**Volume per atom, formation energy and band gap of crystals of space group R3c that contain oxygen from calculation**

The volume per atom, formation energy and band gap in this table belong to 10 crystals of space group R3c that contain oxygen and result from calculations with PBEsol in VASP. The column with the mean atomic mass follows from the formula and does not depend on the calculations.

\begin{tabular}{lrrrr}
\hline
crystal & volume per atom (Å³) & formation energy (eV/atom) & mean atomic mass (u) & band gap (eV) \\
\hline
CrNiO3 & 9.1 & -1.47 & 31.7 & 0.0 \\
GaBiO3 & 12.0 & -1.61 & 65.3 & 3.0 \\
TiIrO3 & 10.6 & -1.73 & 57.6 & 0.0 \\
ScBiO3 & 13.5 & -2.46 & 60.4 & 3.1 \\
TaAgO3 & 12.0 & -2.05 & 67.4 & 1.7 \\
LaBiO3 & 16.6 & -2.38 & 79.2 & 3.2 \\
TiGaO3 & 10.2 & -2.37 & 33.1 & 0.0 \\
TiAlO3 & 9.5 & -2.95 & 24.6 & 0.0 \\
SnPbO3 & 13.6 & -1.50 & 74.8 & 1.6 \\
RuSbO3 & 11.3 & -1.01 & 54.2 & 0.0 \\
\hline
\end{tabular}

As the band gap rises, the volume per atom tends to rise too. GaBiO3 and SnPbO3 go against the tendency. The band gap of GaBiO3 is larger (3.0 eV, compared with 1.6 eV), and still its volume per atom is smaller: 12.0 Å³ compared with 13.6 Å³. Split the table into the 3 crystals that contain bismuth and the rest. The mean band gap is 3.1 eV in the first group and 0.5 eV in the second.